## Table of maximum shift of a host atom, outward shift of the neighbours and defect formation energy for point defects in crystals that contain germanium

The table lists the maximum shift of a host atom, outward shift of the neighbours and defect formation energy of 8 point defects in crystals that contain germanium, calculated with MACE-MPA-0 in MACE.

```
crystal    crystal structure                                                           defect  max. shift of a host atom (Å)  mean outward shift of neighbours (Å)  defect formation energy (eV)
Li2CdGe              Heusler                              Cd-on-Li antisite, cell of 32 atoms                          0.149                                 0.120                          0.85
Co4Si3Ge                  R3       Co vacancy (next to 6 Co, 1 Ge and 6 Si), cell of 31 atoms                          0.165                                -0.035                          1.48
WMoSi2Ge2               Amm2  Ge vacancy (next to 2 Ge, 2 Mo, 3 Si and 3 W), cell of 35 atoms                          0.206                                -0.046                          0.99
HfGeO4                I4_1/a                              Hf-on-Ge antisite, cell of 24 atoms                          0.187                                 0.178                         -5.03
CsRbGeF6               F-43m                                     Cs vacancy, cell of 35 atoms                          0.068                                 0.066                          5.25
Si3GeC2                 Pmm2                        C vacancy (site 2 of 3), cell of 23 atoms                          0.214                                -0.050                          1.57
Ge7Sn                   Pmm2                Sn-on-Ge antisite (site 3 of 7), cell of 32 atoms                          0.133                                 0.116                          0.29
SiGe3                   P3m1                                     Si vacancy, cell of 35 atoms                          0.310                                -0.235                          2.07
```

The maximum shift of a host atom is largest for the Si vacancy in SiGe3, at 0.310 Å, and smallest for the Cs vacancy in CsRbGeF6, at 0.068 Å. Across the table, a larger maximum shift of a host atom generally occurs with a smaller outward shift of the neighbours. Compared with the Cs vacancy in CsRbGeF6, the Hf-on-Ge antisite in HfGeO4 has a larger maximum shift of a host atom (0.187 Å versus 0.068 Å) and yet a larger outward shift of the neighbours (0.178 Å versus 0.066 Å). Averaged over the 4 crystals that contain silicon, the maximum shift of a host atom is 0.224 Å, against 0.134 Å for the rest.

Defect energies are for neutral defects, with atoms exchanged with the pure elements.